Computed elastic constant C33, Poisson's ratio, shear modulus and Debye temperature for crystals of space group R3m

Below are the elastic constant C33, Poisson's ratio, shear modulus and Debye temperature for 11 crystals of space group R3m. I computed every value with SevenNet-0 in SevenNet.

<table>
<tr><th>crystal</th><th>C33 (GPa)</th><th>Poisson's ratio</th><th>shear modulus (GPa)</th><th>elastic Debye temperature (K)</th></tr>
<tr><td>ZrSn3TeS7</td><td>53.0</td><td>0.2962</td><td>14</td><td>200.8</td></tr>
<tr><td>In2SbP</td><td>62.7</td><td>0.3602</td><td>12</td><td>162.4</td></tr>
<tr><td>In7Sb2P5</td><td>74.2</td><td>0.3399</td><td>16</td><td>194.1</td></tr>
<tr><td>MgInAsSe</td><td>74.4</td><td>0.3110</td><td>18</td><td>222.6</td></tr>
<tr><td>BaZrNi2Sb2</td><td>75.2</td><td>0.3314</td><td>22</td><td>209.0</td></tr>
<tr><td>MnZnS2</td><td>105.8</td><td>0.3547</td><td>21</td><td>288.8</td></tr>
<tr><td>Ga7Sb2P5</td><td>107.5</td><td>0.3303</td><td>23</td><td>264.4</td></tr>
<tr><td>Al7Sb2P5</td><td>120.7</td><td>0.3285</td><td>28</td><td>354.9</td></tr>
<tr><td>Mg2Zn3Cd2O7</td><td>206.9</td><td>0.3716</td><td>31</td><td>347.6</td></tr>
<tr><td>AlGaO3</td><td>331.0</td><td>0.3066</td><td>83</td><td>641.5</td></tr>
<tr><td>Hf2Ti2MoN5</td><td>354.4</td><td>0.3555</td><td>78</td><td>433.0</td></tr>
</table>

The Debye temperature and the elastic constant C33 tend to rise together in this table, although a few rows break the pattern. I note ZrSn3TeS7 as an exception. Against In2SbP, it has the higher Debye temperature (200.8 K against 162.4 K), while its elastic constant C33 is lower (53.0 GPa against 62.7 GPa). Of all rows, AlGaO3 shows the highest Debye temperature, at 641.5 K. The lowest Debye temperature belongs to In2SbP, at 162.4 K.

These calculations don't tell me whether all of these crystals can actually be made. Some exist only on paper.